Calculated formation energy, density of states near the Fermi level, degree of spin polarisation near the Fermi level and net spin moment per atom for crystals of 5 elements

Using GPAW with PBE, the formation energy, density of states near the Fermi level, degree of spin polarisation near the Fermi level and net spin moment per atom were calculated for 9 crystals of 5 elements, and the results are collected in the table below.

| crystal | structure | formation energy (eV/atom) | DOS within 0.2 eV of the Fermi level (states/eV per atom) | degree of spin polarisation (%) | net moment per atom (μB) |
|---|---|---|---|---|---|
| Ta2NbV2CrC4 | Pm | −0.45 | 0.593 | 5.96 | 0.0 |
| Zr2CoNi2RuSi4 | C222 | −0.79 | 0.504 | 10.13 | 0.1 |
| BaSrFeBiSe6 | F-43m | −0.71 | 0.866 | 16.46 | 0.3 |
| KTaFeBiO6 | P4mm | −1.56 | 0.369 | 24.37 | 0.4 |
| TaRuGePbO6 | F-43m | −1.43 | 0.331 | 67.55 | 0.1 |
| LaTiRuSnO6 | F-43m | −2.11 | 0.322 | 74.37 | 0.1 |
| BaSrCoNiO5 | Pmmm | −1.67 | 0.794 | 87.62 | 0.5 |
| BaSrHfRuO6 | F-43m | −2.53 | 0.270 | 97.32 | 0.2 |
| SrZrTiFeO6 | F-43m | −2.44 | 0.406 | 99.99 | 0.4 |

As a rough trend, the formation energy is lower for crystals whose degree of spin polarisation near the Fermi level is higher. BaSrFeBiSe6 departs from this tendency: its degree of spin polarisation near the Fermi level is higher than that of Zr2CoNi2RuSi4 (16.46 % against 10.13 %), yet its formation energy is higher (−0.71 eV/atom against −0.79 eV/atom). If the table is split, the 6 crystals that contain oxygen give a mean degree of spin polarisation near the Fermi level of 75.20 %, and the remaining crystals give 10.85 %.